## Calculated distance to the site's neighbours and change in volume per atom for point defects in crystals that contain copper

This table holds calculated distance to the site's neighbours and change in volume per atom for 9 point defects in crystals that contain copper. The method was SevenNet-l3i5, and the program was SevenNet 0.13.0.

| crystal | crystal structure | defect | mean distance to neighbours (Å) | change in volume (%) |
|---|---|---|---|---|
| LaCuSO | P4/nmm | Se-doped, cell of 32 atoms | 2.538 | 0.966 |
| CuAu5Sn6 | R-3 | 10% Zn | 2.840 | −0.606 |
| Cu8SbAs3 | Amm2 | Sn-doped, cell of 24 atoms | 2.740 | 1.722 |
| InCuTe2 | I-42d | S-doped, cell of 32 atoms | 2.473 | −2.240 |
| Al4CuRh | I422 | Sn-doped, cell of 24 atoms | 3.043 | 2.109 |
| CoCu2 | I4/mmm | 5.56% Fe | 2.548 | 0.316 |
| LaCuTeO | P4/nmm | 12.5% Mg | 2.912 | 1.648 |
| CuBS2 | I-42d | Zn-doped, cell of 40 atoms | 2.335 | 0.592 |
| InCuO2 | P6_3/mmc | Co-doped, cell of 32 atoms | 2.153 | −2.196 |

As a rule, though not in every case, the crystals with a larger change in volume per atom also have a larger distance to the site's neighbours. Se-doped LaCuSO and CuAu5Sn6 with 10% Zn go against this tendency. The change in volume per atom of Se-doped LaCuSO is 0.966 % and that of CuAu5Sn6 with 10% Zn is −0.606 %, but the distance to the site's neighbours of Se-doped LaCuSO, 2.538 Å, is smaller than that of CuAu5Sn6 with 10% Zn, 2.840 Å. The change in volume per atom is largest for Sn-doped Al4CuRh and smallest for S-doped InCuTe2.